Calculated longitudinal speed of sound, effective electron mass, Poisson's ratio and transverse speed of sound for crystals of space group P-43m

Here are 12 crystals of space group P-43m. The columns show longitudinal speed of sound, effective electron mass, Poisson's ratio and transverse speed of sound. These are calculated values. The method is PBE, and the program is CP2K 2026.2.

| crystal | longitudinal speed of sound (km/s) | electron mass (mₑ) | Poisson's ratio | transverse speed of sound (km/s) |
|---|---|---|---|---|
| SrLi3InTe4 | 3.1 | 0.266 | 0.3752 | 1.40 |
| SrLi3AlTe4 | 3.4 | 0.301 | 0.3652 | 1.58 |
| SrLi3GaTe4 | 3.3 | 0.254 | 0.3599 | 1.53 |
| TiSi3Ge4 | 5.1 | 0.438 | 0.3424 | 2.49 |
| NbAg3S4 | 3.1 | 1.328 | 0.2767 | 1.72 |
| AlIn3P4 | 5.2 | 0.085 | 0.2702 | 2.93 |
| Al4AsP3 | 7.3 | 0.311 | 0.2526 | 4.17 |
| Al4SbAs3 | 5.4 | 0.133 | 0.2463 | 3.16 |
| Al4Sb3As | 4.9 | 0.167 | 0.2450 | 2.84 |
| SiSn3C4 | 6.7 | 1.096 | 0.1981 | 4.14 |
| GaB3P4 | 8.9 | 0.247 | 0.1858 | 5.54 |
| SnC7 | 10.3 | 0.482 | 0.1799 | 6.46 |

Among these crystals, NbAg3S4 has the largest effective electron mass. AlIn3P4 has the smallest one. In this set, the effective electron mass does not follow the transverse speed of sound in any clear way.

Here the effective electron mass goes up and down: SrLi3AlTe4 0.301 mₑ, SrLi3GaTe4 0.254 mₑ, SrLi3InTe4 0.266 mₑ. The only change is one element, going down its group. The mean effective electron mass is 0.199 mₑ for the 5 crystals that contain aluminium. It is 0.587 mₑ for the remaining ones.